**Band gap and mean nearest-neighbour distance for crystals of space group R-3m that contain potassium**

CP2K 2026.2 was used with PBE to calculate the band gap and mean nearest-neighbour distance of the 9 crystals of space group R-3m that contain potassium tabulated below.

```
crystal,band gap (eV),mean nearest-neighbour distance (Å)
K,0.0,4.74
RbKCd2O3,0.0,2.45
KPd2O3,0.2,2.17
K4CdP2,0.8,2.94
K4ZnP2,0.9,2.86
KAsS2,1.0,2.77
K2Sn2O3,1.3,2.37
KBiS2,1.4,2.97
KNaCl2,4.9,2.98
```

No consistent link between band gap and mean nearest-neighbour distance is apparent in these data.